Crystals that contain silicon, with calculated formation energy and effective electron mass

The table lists formation energy and effective electron mass for 10 crystals that contain silicon. All values were calculated with PBEsol in VASP 6.6.1.

| crystal | structure | formation energy (eV/atom) | electron mass (mₑ) |
|---|---|---|---|
| CdAg2SiSe4 | I-4 | -0.32 | 0.1 |
| Si6Ge3Sn3N16 | P1 | -0.58 | 0.3 |
| Zr2SiN4 | Imma | -1.25 | 0.4 |
| Mg2SiSnO6 | Cc | -2.43 | 0.4 |
| Al2SiO5 | Pnma | -3.04 | 0.4 |
| K3AuSi4 | Pmmn | -0.16 | 0.6 |
| ZrSi2GeO8 | Pm | -2.61 | 0.7 |
| Ba2SiGeF12 | C2/m | -3.34 | 0.9 |
| HfSiO4 | P2_1 | -3.12 | 1.2 |
| ThHfSi2O8 | I-4m2 | -3.33 | 1.7 |

K3AuSi4 has the highest formation energy in the table, -0.16 eV/atom. Ba2SiGeF12 has the lowest formation energy, -3.34 eV/atom. The formation energy mostly runs against the effective electron mass. A larger effective electron mass tends to mean a lower formation energy. K3AuSi4 goes against this: its effective electron mass is larger than that of Si6Ge3Sn3N16 (0.6 mₑ against 0.3 mₑ), yet its formation energy is higher (-0.16 eV/atom against -0.58 eV/atom). The 5 crystals that contain oxygen have a mean formation energy of -2.91 eV/atom. The others have a mean formation energy of -1.13 eV/atom.